Table of formation energy and mean nearest-neighbour distance for crystals of space group P-6m2 that contain selenium

For 14 crystals of space group P-6m2 that contain selenium I calculated the formation energy and mean nearest-neighbour distance with optB88-vdW, running the calculations in CP2K 2026.2. The results are in the table that follows. Unlike the other columns, the mean atomic mass follows from the formula alone.

| crystal | mean atomic mass (u) | formation energy (eV/atom) | mean nearest-neighbour distance (Å) |
|---|---|---|---|
| HfW3Te2Se6 | 121.59 | −0.52 | 2.6342 |
| NbWSe4 | 98.77 | −0.70 | 2.5936 |
| W3MoTe2Se6 | 114.71 | −0.39 | 2.6021 |
| TiMo3Se8 | 80.62 | −0.74 | 2.5720 |
| Zn4As2Se | 70.05 | −0.20 | 2.4219 |
| GaInSe2 | 85.62 | −0.55 | 2.5921 |
| ZnPbSe2 | 107.63 | −0.43 | 2.6286 |
| Cd4As2Se | 96.92 | −0.16 | 2.6303 |
| TaWSe4 | 113.45 | −0.68 | 2.5909 |
| TaW3Te2Se6 | 121.79 | −0.45 | 2.6144 |
| ZnPbSeS | 95.90 | −0.48 | 2.5599 |
| ReWSe2S2 | 98.69 | −0.54 | 2.4955 |
| WMoSe4 | 99.28 | −0.59 | 2.5631 |
| W3SnTe2Se6 | 116.60 | −0.19 | 2.6629 |

The mean nearest-neighbour distance ranges from 2.4219 Å for Zn4As2Se to 2.6629 Å for W3SnTe2Se6. As a tendency, the mean atomic mass and the mean nearest-neighbour distance rise together in this table. TaWSe4 and Cd4As2Se go against this: with 113.45 u against 96.92 u, TaWSe4 has the higher mean atomic mass, while its mean nearest-neighbour distance (2.5909 Å) is smaller than that of Cd4As2Se (2.6303 Å).